Calculations with HSE06@PBE in GPAW gave the electron affinity and ionisation energy for 14 films with (100) faces, which are tabulated below. Structural relaxation had been performed beforehand with PBEsol.

```
crystal         crystal structure                    film  electron affinity (eV)  ionisation energy (eV)
LaNbSi2O8(100)              I-4m2                  10.3 Å                     3.7                    8.11
Ga3In2As5(100)                 C2                  18.5 Å                     3.7                    5.10
SnSiO4(100)                Pmn2_1                   4.4 Å                     6.8                    8.16
IrSbTe(100)                Pca2_1                  12.8 Å                     4.5                    5.14
ZnCl2(100)                 Pna2_1                   6.4 Å                     2.6                    8.53
GaInO3(100)                  C2/m                   6.4 Å                     4.5                    8.04
SiGeO4(100)                Pmn2_1                   7.0 Å                     5.5                    8.34
BaZnAsF(100)               P4/nmm                   4.2 Å                     2.6                    4.36
TeSe5(100)                     C2                  15.8 Å                     5.0                    5.84
Ag2Se(100)                   Cmcm                   4.6 Å                     3.5                    6.24
Mg3H2Cl4(100)                   –  7 Å, Cl at the surface                     2.6                    8.28
GaAlSb2(100)                P-4m2                  19.6 Å                     3.8                    4.93
Sn2SeS(100)                Pmn2_1                   6.2 Å                     4.1                    5.20
Ga2SeS(100)                Pmn2_1                   5.6 Å                     5.0                    5.96
```

The values gave no indication of a clear link between the ionisation energy and the electron affinity. A close match in ionisation energy between SiGeO4(100) (8.34 eV) and Mg3H2Cl4(100) (8.28 eV) was not reflected in the electron affinity, which was 5.5 eV and 2.6 eV, respectively. The 3 crystals that contain silicon had a mean electron affinity of 5.3 eV, compared with 3.8 eV for the others.